The table that follows gathers 9 point defects in crystals that contain oxygen together with their change in volume per atom, maximum gap near the Fermi level and distance to the site's neighbours. The values are not measured but calculated, with r2SCAN as implemented in the unnamed plane-wave code.

\begin{tabular}{lrrrrr}
\hline
crystal & crystal structure & defect & change in volume (\%) & max. gap near the Fermi level (eV) & mean distance to neighbours (Å) \\
\hline
BaSnO3 & cubic perovskite & Ge-doped, cell of 40 atoms & -1.9 & 1.32 & 1.96 \\
ZrO2 & I4\_1/amd & Cl-doped, cell of 30 atoms & 2.7 & 4.32 & 2.54 \\
LaAlO3 & R-3c & 12.5\% Ni & 0.6 & 1.89 & 1.94 \\
NaHO & P2\_1/m & 25\% Ba & 62.0 & 2.39 & 2.82 \\
HfO2 & Pbca & F-doped, cell of 48 atoms & 0.5 & 4.55 & 2.31 \\
Y2O3 & P-3m1 & Al-doped, cell of 45 atoms & -0.5 & 4.75 & 2.38 \\
BaNiO2 & Cmcm & Fe-doped, cell of 32 atoms & 0.3 & 0.36 & 1.86 \\
InO & I4/mmm & 5.56\% Pb & 2.1 & 0.64 & 2.28 \\
Li2AlGaO4 & C222\_1 & Zn-doped, cell of 32 atoms & 2.6 & 4.09 & 2.03 \\
\hline
\end{tabular}

I find that distance to the site's neighbours and maximum gap near the Fermi level tend to rise together: where the distance to the site's neighbours is larger, the maximum gap near the Fermi level is usually larger as well. A counterexample: NaHO with 25% Ba (distance to the site's neighbours 2.82 Å, maximum gap near the Fermi level 2.39 eV) and F-doped HfO2 (distance to the site's neighbours 2.31 Å, maximum gap near the Fermi level 4.55 eV). The distance to the site's neighbours of NaHO with 25% Ba is larger, yet its maximum gap near the Fermi level is smaller. The largest maximum gap near the Fermi level in the table belongs to Al-doped Y2O3 and the smallest to Fe-doped BaNiO2.